Calculations with PBE in GPAW give the volume per atom, density of states near the Fermi level and density of 15 crystals of three elements, collected in the table below. The column for mean atomic mass is the exception here: it is read off the formula, not computed.

```
crystal,structure,volume per atom (Å³),mean atomic mass (u),DOS within 0.2 eV of the Fermi level (states/eV per atom),density (g/cm³)
GaAuBi2,P4/mmm,25.044,171,0.5,11.35
IrTeSe,Pmn2_1,22.170,133,0.8,9.96
BaPbP,P-6m2,32.838,125,0.4,6.33
GePbSe4,Cmmm,28.296,99,0.8,5.83
TiWN,P31m,12.202,82,0.4,11.15
GaCo2Sn,P4/mmm,13.897,77,0.4,9.15
InNiCu2,F-43m,13.920,75,0.4,8.97
YMgGe,Cmcm,22.582,62,0.6,4.56
KFe2As2,I4/mmm,19.939,60,0.8,5.01
Al2Cu5Rh,R-3m,12.917,59,0.3,7.63
MnFe2Ni3,P2/m,11.647,57,0.8,8.14
Ti2P4Te,P-6m2,24.703,50,0.5,3.33
TiNbAl2,P4/mmm,16.535,49,0.7,4.89
Cr2CuS4,P2/m,16.675,42,0.5,4.21
AlCuH4,Cmmm,8.342,16,0.0,3.14
```

By and large, the higher the density, the higher the mean atomic mass. Not every pair fits. With a density of 9.15 g/cm³, GaCo2Sn is ahead of BaPbP at 6.33 g/cm³, but its mean atomic mass of 77 u is lower than the 125 u of BaPbP. The explanation is space. Each atom of BaPbP occupies 32.838 Å³, compared with 13.897 Å³ in GaCo2Sn, and that more than offsets the greater mass of its atoms. Looking at density alone, GaAuBi2 leads with 11.35 g/cm³, and AlCuH4 trails with 3.14 g/cm³. Take GaAuBi2 and TiWN. Their densities almost coincide at 11.35 g/cm³ and 11.15 g/cm³, but their mean atomic masses, 171 u and 82 u, are clearly apart.